Crystals that contain sulfur: effective electron mass and minimum direct gap

Calculations with r2SCAN in GPAW give the effective electron mass and minimum direct gap of the 12 crystals that contain sulfur listed in the table below. The crystal structures had been relaxed beforehand with another method, r2SCAN+D3(BJ).

```
crystal	structure	electron mass (mₑ)	minimum direct gap (eV)
LiBiSCl2	Cmcm	0.415	2.80
HfSnS4	P-3m1	0.469	2.05
WSeS	P-3m1	0.536	1.77
Mo2SeS3	Pm	0.699	1.62
PtSnS4	C2/m	0.443	1.53
AgBiSCl2	Cmcm	0.385	1.33
NbSeSBr2	C2/m	1.345	1.23
GeSnS4	P3m1	0.399	1.22
Sb4Se3S3	Pm	0.390	1.20
Ga2In2Se3S	Cm	0.141	1.09
TiSnS4	P3m1	0.898	0.82
CuBiSCl2	Cmcm	0.461	0.79
```

For the crystals at hand, the effective electron mass does not follow the minimum direct gap in any recognisable way.